The table lists the mean nearest-neighbour distance, minimum direct gap and shear modulus of 8 crystals of space group P6_3mc. All values were calculated with r2SCAN in the unnamed plane-wave code.

| crystal | mean nearest-neighbour distance (Å) | minimum direct gap (eV) | shear modulus (GPa) |
|---|---|---|---|
| AlGaInN3 | 1.9428 | 1.3 | 89 |
| MgZn2O3 | 1.9706 | 1.9 | 45 |
| Zn2CdO3 | 1.9927 | 0.5 | 29 |
| AlGaInP3 | 2.3962 | 1.5 | 45 |
| Ga2InAs3 | 2.4857 | 0.3 | 38 |
| AlGaInAs3 | 2.4866 | 0.6 | 38 |
| CaCdGeP2 | 2.5880 | 0.2 | 30 |
| AlGaInSb3 | 2.6959 | 0.1 | 28 |

As a rule, the minimum direct gap is larger where the shear modulus is higher. The rule is not strict. Not every pair fits. For AlGaInN3 the shear modulus is 89 GPa and the minimum direct gap is 1.3 eV. For MgZn2O3 they are 45 GPa and 1.9 eV. The minimum direct gap of AlGaInN3 is smaller, although its shear modulus is higher. The highest shear modulus belongs to AlGaInN3, at 89 GPa. The lowest shear modulus belongs to AlGaInSb3, at 28 GPa.